The table holds volume per atom and band gap for 12 crystals that contain selenium. The values come from LDA calculations run in GPAW. Mean atomic mass comes from the formula alone, not from the calculations.

| crystal | volume per atom (Å³) | mean atomic mass (u) | band gap (eV) |
|---|---|---|---|
| LiTlSe2 (I-42d) | 25.7 | 92 | 0.85 |
| InCuSe2 (I-42d) | 23.3 | 84 | 0.00 |
| GaAgSe2 (I-42d) | 23.6 | 84 | 0.16 |
| ZrHf2Se2S4 (Cm) | 21.7 | 82 | 0.34 |
| PdBiSe (P2_13) | 21.5 | 131 | 0.00 |
| HgCdSe2 (R3m) | 27.5 | 118 | 0.00 |
| Sb2Se3 (R-3m) | 25.2 | 96 | 0.00 |
| Hg8SeS7 (P3m1) | 25.1 | 119 | 0.00 |
| WMoSe4 (P-3m1) | 19.4 | 99 | 0.73 |
| Hf3NbSe8 (C2/m) | 22.7 | 105 | 0.00 |
| WMoTe2Se2 (P3m1) | 21.4 | 115 | 0.62 |
| NbSeS (P-3m1) | 19.5 | 68 | 0.00 |

Of all entries, HgCdSe2 has the largest volume per atom, at 27.5 Å³, and WMoSe4 the smallest, at 19.4 Å³. No clear link between band gap and volume per atom appears here.